For 9 crystals that contain oxygen, SIESTA 5.4.2 calculations at the WC level give the maximum atomic spin moments shown below. The structures used here were relaxed with PBEsol in advance. Mean atomic masses are fixed by the formulas and need no calculation.

```
crystal	structure	max. spin moment of an atom (μB)	mean atomic mass (u)
La2ScFeO6	Pm	3.46	47.46
La2MnSiO6	P4/mmm	3.03	45.68
Sr2MnO4	I4/mmm	2.54	42.02
SrFePbBiO6	F-43m	2.48	65.56
CoO	R-3m	2.27	37.47
V6O7F5	C2	1.98	28.48
NiO	R-3m	1.29	37.35
KLaHfRuO6	F-43m	1.21	55.36
HfVO4	P-4m2	1.03	48.90
```

Here maximum atomic spin moment says little about mean atomic mass. Maximum atomic spin moment ranges from 1.03 μB for HfVO4 to 3.46 μB for La2ScFeO6. Whether each of these crystals can be made is not shown by such calculations, and some are known only on paper.